I run vdW-DF-C09 calculations in SIESTA for 17 crystals that contain barium, and the table shows the resulting band gaps. These values use structures that I first relax with PBE. No calculation goes into the mean atomic mass. The formula fixes it. Whether all of these crystals can be made is not something these calculations show, and some exist only on paper.

| crystal | band gap (eV) | mean atomic mass (u) |
|---|---|---|
| BaMnBiAs (I4/mmm) | 0.00 | 119.0 |
| BaFe2P2O8 (P-1) | 0.00 | 33.8 |
| Ba2NbBiO6 (P4/mmm) | 0.00 | 67.3 |
| Ba4BiSb (I4mm) | 0.00 | 146.7 |
| Ba2ZrNbO6 (P4/mmm) | 0.00 | 55.5 |
| Ba4Zr2SnPbO12 (I4/mmm) | 0.67 | 62.5 |
| Ba2ZrPbO6 (P4/mmm) | 0.94 | 66.9 |
| Ba2CaTi3O9 (P4/mmm) | 1.73 | 40.2 |
| Ba2NaLaTi4O12 (P4/mmm) | 1.74 | 41.0 |
| Ba2NaReO6 (Fm-3m) | 1.88 | 58.0 |
| BaSc2TiO6 (R32) | 2.07 | 37.1 |
| BaSrTi2O6 (Amm2) | 2.12 | 41.7 |
| BaSrTi2O6 (Pmm2) | 2.13 | 41.7 |
| BaSrTi2O6 (Imm2) | 2.13 | 41.7 |
| Ba3Nb2PbO9 (P6_3/mmc) | 2.77 | 63.3 |
| Ba3CaNb2O9 (P6_3/mmc) | 3.09 | 52.1 |
| Ba2ZrHfO6 (P4/mmm) | 3.19 | 64.0 |

Averaged over the crystals that contain bismuth, 3 in all, the band gap is 0.00 eV. For the rest it is 1.75 eV. The band gap tells you little about the mean atomic mass here. The two show no clear link in this table.